We calculated the surface energy, ionisation energy and band gap of 10 films that contain oxygen with r2SCAN, using GPAW, and list them in the following table.

```json
[
  {"crystal": "YClO(100)", "crystal structure": "P4/nmm", "film": "3.9 Å", "surface energy (J/m²)": 0.4, "ionisation energy (eV)": 7.509, "band gap (eV)": 5.7},
  {"crystal": "SiGeO4(001)", "crystal structure": "P2_1/c", "film": "4.7 Å", "surface energy (J/m²)": 1.1, "ionisation energy (eV)": 8.473, "band gap (eV)": 5.1},
  {"crystal": "SiO2(001)", "crystal structure": "P4_12_12", "film": "7.1 Å", "surface energy (J/m²)": 2.2, "ionisation energy (eV)": 8.357, "band gap (eV)": 4.3},
  {"crystal": "Ta2O5(001)", "crystal structure": "C2/c", "film": "8.1 Å", "surface energy (J/m²)": 1.7, "ionisation energy (eV)": 8.674, "band gap (eV)": 3.4},
  {"crystal": "TiO2(001)", "crystal structure": "P2_1/c", "film": "10.0 Å", "surface energy (J/m²)": 0.9, "ionisation energy (eV)": 8.022, "band gap (eV)": 3.2},
  {"crystal": "HfTiO4(010)", "crystal structure": "P2_12_12", "film": "7.6 Å", "surface energy (J/m²)": 1.5, "ionisation energy (eV)": 6.778, "band gap (eV)": 3.0},
  {"crystal": "NaNO2(110)", "crystal structure": "Imm2", "film": "14.8 Å", "surface energy (J/m²)": 0.2, "ionisation energy (eV)": 5.994, "band gap (eV)": 2.8},
  {"crystal": "BaO2(001)", "crystal structure": "I4/mmm", "film": "13.5 Å", "surface energy (J/m²)": 0.3, "ionisation energy (eV)": 4.576, "band gap (eV)": 2.7},
  {"crystal": "TiSiO4(010)", "crystal structure": "Cmmm", "film": "15.7 Å", "surface energy (J/m²)": 1.3, "ionisation energy (eV)": 7.796, "band gap (eV)": 1.3},
  {"crystal": "CuBiSeO(100)", "crystal structure": "P4/nmm", "film": "9.7 Å", "surface energy (J/m²)": 0.5, "ionisation energy (eV)": 4.250, "band gap (eV)": 0.2}
]
```

Across the table, a higher surface energy and a higher ionisation energy generally occur together. The trend does not hold for HfTiO4(010) and TiO2(001), among others: HfTiO4(010) has the higher surface energy of the two (1.5 J/m² against 0.9 J/m²) but a lower ionisation energy (6.778 eV against 8.022 eV). The same kind of exception is seen for CuBiSeO(100) relative to NaNO2(110). The surface energy of CuBiSeO(100) is higher at 0.5 J/m² versus 0.2 J/m², yet its ionisation energy of 4.250 eV is lower than the 5.994 eV found for NaNO2(110). For the 3 crystals that contain silicon, the mean surface energy comes to 1.5 J/m². The other crystals average 0.8 J/m². Of all entries, SiO2(001) has the highest surface energy, at 2.2 J/m², and NaNO2(110) the lowest surface energy, at 0.2 J/m².